Net spin moment per atom and density of states near the Fermi level of films that contain arsenic: calculated values

We calculated the net spin moment per atom and density of states near the Fermi level of 7 films that contain arsenic using PBE as implemented in CP2K 2026.2. The table below collects the values. The structures used here had first been relaxed with PBEsol.

```
crystal          crystal structure                   film  net moment per atom (μB)  DOS within 0.2 eV of the Fermi level (states/eV per atom)
LaMnAs(100)                 P4/nmm                  8.0 Å                       0.6                                                      0.852
CdCoAs(100)                 P4/nmm                  6.0 Å                       0.0                                                      0.826
LaYMn2As2(100)                   –  8 Å, Y at the surface                       0.5                                                      0.876
Cr2AlAs(100)                  P2_1                  4.7 Å                       0.0                                                      0.621
SrMn2As2(11-20)              P-3m1                  7.9 Å                       1.2                                                      0.702
BaNbMnAs2(100)               I-4m2                  4.0 Å                       0.4                                                      0.477
Mn2AgPdAs2(001)              P-4m2                 19.5 Å                       1.4                                                      0.423
```

In this table, the net spin moment per atom and the density of states near the Fermi level showed no clear relation to each other.